**Computed elastic constant C11 and volume per atom across crystals of three elements**

The table lists the elastic constant C11 and volume per atom of 9 crystals of three elements, calculated with r2SCAN+D3(BJ) in VASP 6.6.1. Values of mean atomic mass follow from each formula and are not outputs of the calculations.

| crystal | C11 (GPa) | mean atomic mass (u) | volume per atom (Å³) |
|---|---|---|---|
| GaInSe2 (P-6m2) | 84.9 | 85.6 | 27.014 |
| GaInTe2 (P-6m2) | 65.7 | 109.9 | 33.164 |
| TaMoS4 (P-6m2) | 218.4 | 67.5 | 18.665 |
| HgCdSe2 (P-4m2) | 77.5 | 117.7 | 28.844 |
| HgCdTe2 (P-4m2) | 66.0 | 142.1 | 34.795 |
| CdHgS2 (P-4m2) | 88.9 | 94.3 | 25.425 |
| Si2SnC (I-42d) | 209.5 | 46.7 | 16.764 |
| GaInS2 (P-6m2) | 96.7 | 62.2 | 23.919 |
| Cd2SeS (P-4m2) | 86.2 | 84.0 | 26.716 |

Where the elastic constant C11 is higher, the volume per atom is usually smaller. Compare TaMoS4 and Si2SnC: the elastic constant C11 is 218.4 GPa for TaMoS4 and 209.5 GPa for Si2SnC, yet the volume per atom of TaMoS4, 18.665 Å³, is larger than that of Si2SnC, 16.764 Å³.